### Table of crystals of space group Imm2 with their Young's modulus and minimum optical phonon frequency

The following table collects calculated Young's modulus and minimum optical phonon frequency for 8 crystals of space group Imm2. We obtain them with PET-MAD-S 1.6 in UPET 0.3.1.

```
crystal     Young's modulus (GPa)  min. optical phonon at Γ (cm⁻¹)
Zn2CdHg2S5                  54.10                               24
Zn2HgSeS2                   61.17                               26
HfReTe2S2                   42.60                               44
Ga2InSbAs2                  78.18                               55
Al5As4P                    103.62                               78
TaNbBi2                    164.80                               90
Ti2Al2CN                   268.82                              191
VMoN2                      449.32                              257
```

The Young's modulus ranges from 42.60 GPa for HfReTe2S2 to 449.32 GPa for VMoN2. Crystals with a higher Young's modulus mostly have a higher minimum optical phonon frequency as well. Zn2CdHg2S5 runs against this tendency: its Young's modulus is higher than that of HfReTe2S2 (54.10 GPa against 42.60 GPa), yet its minimum optical phonon frequency is lower (24 cm⁻¹ against 44 cm⁻¹).